**The ionisation energy, band gap and electron affinity of films with (110) faces**

For a first look at films with (110) faces, the table shows the ionisation energy, band gap and electron affinity of 9 of them, as calculated with HSE06+D3(BJ) in VASP. The crystal structures themselves come from an earlier relaxation with r2SCAN, a separate method.

| crystal | crystal structure | film | ionisation energy (eV) | band gap (eV) | electron affinity (eV) |
|---|---|---|---|---|---|
| RbKIBr(110) | P4/mmm | 3.5 Å | 6.4 | 4.94 | 1.432 |
| MgO(110) | zinc blende | 21.2 Å | 6.7 | 4.51 | 2.144 |
| Ca2AuN(110) | Cmcm | 10.3 Å | 2.7 | 0.26 | 2.414 |
| LiGe2N3(110) | Cmc2_1 | 14.3 Å | 6.5 | 3.89 | 2.619 |
| InAs(110) | zinc blende | 8.6 Å | 5.3 | 1.49 | 3.790 |
| CdGeAs2(110) | I-42d | 8.4 Å | 5.4 | 1.24 | 4.147 |
| BeSnAs2(110) | I-42d | 15.8 Å | 5.3 | 0.96 | 4.317 |
| CdSnAs2(110) | I-42d | 6.5 Å | 5.4 | 0.88 | 4.492 |
| CdO(110) | zinc blende | 9.0 Å | 6.5 | 1.60 | 4.891 |

There is a tendency here: a larger band gap usually goes along with a higher ionisation energy. Here is one case that does not fit: the band gap is 1.49 eV for InAs(110) and 0.88 eV for CdSnAs2(110), while the ionisation energy is 5.3 eV for InAs(110) and 5.4 eV for CdSnAs2(110), so InAs(110) has the lower ionisation energy of the two.